Point defects in crystals that contain oxygen: maximum gap near the Fermi level and substitution energy

Listed here are 18 point defects in crystals that contain oxygen with their maximum gap near the Fermi level and substitution energy. All values were calculated with HSE06 in the unnamed plane-wave code.

| crystal | crystal structure | defect | max. gap near the Fermi level (eV) | substitution energy (eV) |
|---|---|---|---|---|
| Sr2Ca2BiSbO | I4mm | P-doped, cell of 35 atoms | 1.412 | -0.226 |
| SrTiO3 | I4/mcm | Mo-doped, cell of 40 atoms | 1.733 | 4.370 |
| SrCa4O5 | C2/m | P-doped, cell of 30 atoms | 2.064 | 7.091 |
| ScV2AgO7 | C2 | W-doped, cell of 33 atoms | 2.193 | 1.862 |
| YTaO4 | C2/c | Mo-doped, cell of 24 atoms | 2.233 | 3.881 |
| ZrO2 | P4_2/nmc | Ru-doped, cell of 48 atoms | 2.416 | 8.677 |
| MgAl2O4 | Cmcm | P-doped, cell of 70 atoms | 2.417 | 9.749 |
| KNbO3 | Amm2 | Ru-doped, cell of 40 atoms | 2.638 | 7.168 |
| LiC2O2 | C2/m | Si-doped, cell of 50 atoms | 3.014 | -0.102 |
| Ta2O5 | Cmmm | V-doped, cell of 28 atoms | 3.307 | 2.588 |
| Ga2O3 | C2/m | Hf-doped, cell of 30 atoms | 3.834 | -2.263 |
| SrSc2O4 | Cmcm | La-doped, cell of 42 atoms | 4.173 | 0.036 |
| LiO | P6_3/mmc | K-doped, cell of 32 atoms | 4.359 | 4.116 |
| SrSiO3 | cubic perovskite | Ca-doped, cell of 40 atoms | 4.974 | -0.392 |
| BaGeB2O6 | R-3 | S-doped, cell of 40 atoms | 4.992 | 4.002 |
| KZn2BBr2O3 | R32 | Cd-doped, cell of 63 atoms | 5.045 | 0.861 |
| ScNbO4 | P2/c | La-doped, cell of 24 atoms | 5.127 | 0.717 |
| SiO2 | P3_221 | Sn-doped, cell of 27 atoms | 6.156 | 5.028 |

In this set of crystals, the substitution energy does not follow the maximum gap near the Fermi level in any clear way. Among these crystals, the highest substitution energy belongs to P-doped MgAl2O4, at 9.749 eV, and the lowest to Hf-doped Ga2O3, at -2.263 eV. All defects here carry no charge. Their energies refer to atoms exchanged with the pure elements.